Calculated band gaps for crystals of space group Pmc2_1 that contain nitrogen

For 6 crystals of space group Pmc2_1 that contain nitrogen, the band gaps were calculated with PBEsol using GPAW 26.7.0, and the results are collected in the table. All structures used here had first been relaxed with r2SCAN. No calculation was needed for the mean atomic mass, which followed from the formula.

```
crystal  band gap (eV)  mean atomic mass (u)
ZnInNO            0.15                  52.6
InAlN2            1.34                  42.5
ZnGaNO            1.18                  41.3
ZnAlNO            1.94                  30.6
GaAlN2            3.01                  31.2
In2PN             0.00                  68.7
```

Of the crystals in the table, GaAlN2 had the largest band gap, at 3.01 eV, and In2PN the smallest band gap, at 0.00 eV. A higher mean atomic mass tended to go with a smaller band gap in this set. InAlN2 did not follow this tendency. Its mean atomic mass was higher than that of ZnGaNO (42.5 u against 41.3 u), yet its band gap was larger, at 1.34 eV against 1.18 eV. The band gap decreased step by step along ZnAlNO 1.94 eV, ZnGaNO 1.18 eV, ZnInNO 0.15 eV, where only one element changed, going down its group. We expected the PBEsol band gaps to fall short of measured values, as they usually do.